**Crystals of three elements: density and volume per atom**

For 10 crystals of three elements, we compute the density and volume per atom with BLYP+D3(BJ), using VASP, and collect the results in the table below. Unlike the other columns, the mean atomic mass is not a calculated result but follows from the formula.

```
crystal  structure  mean atomic mass (u)  density (g/cm³)  volume per atom (Å³)
BaTiO3         R3m                  46.6             5.86                  13.2
YbRu3B2     P6/mmm                  83.0            10.66                  12.9
K2NaCl3      P-3m1                  34.6             2.15                  26.7
CaAuSi       P-6m2                  88.4             7.45                  19.7
Mn3SnN       Pm-3m                  59.5             8.62                  11.5
BaTiO3        Amm2                  46.6             5.87                  13.2
SrAuSi3       I4mm                  73.8             6.40                  19.1
LiInPt       P-6m2                 105.6            11.24                  15.6
AuPdPt        P3m1                 166.2            17.34                  15.9
Sr3SnO       Pm-3m                  79.5             5.00                  26.4
```

Most crystals follow one pattern here: the higher the density, the higher the mean atomic mass. Compared with Sr3SnO, Mn3SnN goes against the trend. It has a higher density, 8.62 g/cm³ instead of 5.00 g/cm³, and still its mean atomic mass of 59.5 u is lower than the 79.5 u of Sr3SnO. The volume per atom explains the result. It is 26.4 Å³ for Sr3SnO and 11.5 Å³ for Mn3SnN. Density is mean atomic mass divided by this volume, so the roomier structure of Sr3SnO makes it the less dense crystal despite its heavier atoms.